For 10 selenium-doped crystals, we calculated the maximum gap near the Fermi level and maximum atomic spin moment with PBE as implemented in CP2K. The calculations used structures that had previously been relaxed with PBEsol.

```
crystal     crystal structure                                                                defect  max. gap near the Fermi level (eV)  max. spin moment of an atom (μB)
LiCl                     Immm   Se-doped, +1.5% biaxial strain in the (110) plane, cell of 54 atoms                                 4.6                               0.8
CaF2                 fluorite                                            Se-doped, cell of 24 atoms                                 4.8                               0.8
Cs2YAgCl6               Fm-3m                                            Se-doped, cell of 30 atoms                                 3.1                               0.8
Rb2AgMoCl6              Fm-3m                                            Se-doped, cell of 30 atoms                                 0.6                               2.9
KCl                 rock salt                                            Se-doped, cell of 32 atoms                                 3.9                               0.9
MnS                      R-3m                                            Se-doped, cell of 28 atoms                                 0.7                               4.4
LiBrO4                      –                                     Se-doped, sheet, cell of 24 atoms                                 3.0                               0.3
Cs2IBr                 P4/mmm                                            Se-doped, cell of 32 atoms                                 2.9                               1.0
LiCrPBr                  P3m1                                            Se-doped, cell of 36 atoms                                 0.3                               3.4
Na2HCl                   R-3m  Se-doped, −0.8% biaxial strain in the (0001) plane, cell of 28 atoms                                 3.5                               0.9
```

There is a tendency for the maximum atomic spin moment to be smaller where the maximum gap near the Fermi level is larger. Se-doped KCl and Se-doped LiBrO4 run against this tendency. Se-doped KCl has the larger maximum gap near the Fermi level of the two (3.9 eV against 3.0 eV), yet its maximum atomic spin moment is larger (0.9 μB against 0.3 μB). Of all crystals listed, Se-doped CaF2 has the largest maximum gap near the Fermi level (4.8 eV), while Se-doped LiCrPBr has the smallest maximum gap near the Fermi level (0.3 eV).